Calculated values of density of states near the Fermi level and work function follow for 8 films with (11-20) faces. Method: PBE+D3(BJ). Program: CP2K 2026.2. All geometries come from a prior relaxation with PBEsol.

| crystal | crystal structure | film | DOS within 0.2 eV of the Fermi level (states/eV per atom) | work function (eV) |
|---|---|---|---|---|
| BaSi2(11-20) | P6/mmm | 4.1 Å | 0.446 | 3.29 |
| Li4Ag2PbBi(11-20) | R3m | 4.7 Å | 0.358 | 3.79 |
| Bi(11-20) | R-3m | 13.6 Å | 0.288 | 4.04 |
| AlAg(11-20) | R-3m | 7.3 Å | 0.337 | 4.41 |
| Si2GeC(11-20) | P3m1 | 8.6 Å | 0.178 | 4.55 |
| Si5GeC2(11-20) | R3m | 6.5 Å | 0.200 | 4.57 |
| Si4Ge2SnC3(11-20) | P3m1 | 5.2 Å | 0.286 | 4.73 |
| ZnCuSe2(11-20) | R3m | 7.8 Å | 0.541 | 5.51 |

- ZnCuSe2(11-20) has the highest density of states near the Fermi level in the table, at 0.541 states/eV per atom. Si2GeC(11-20) has the lowest, at 0.178 states/eV per atom.
- In this table the work function and the density of states near the Fermi level show no clear relation.
- For crystals that contain germanium (3 of them), the average density of states near the Fermi level is 0.221 states/eV per atom. For the others it is 0.394 states/eV per atom.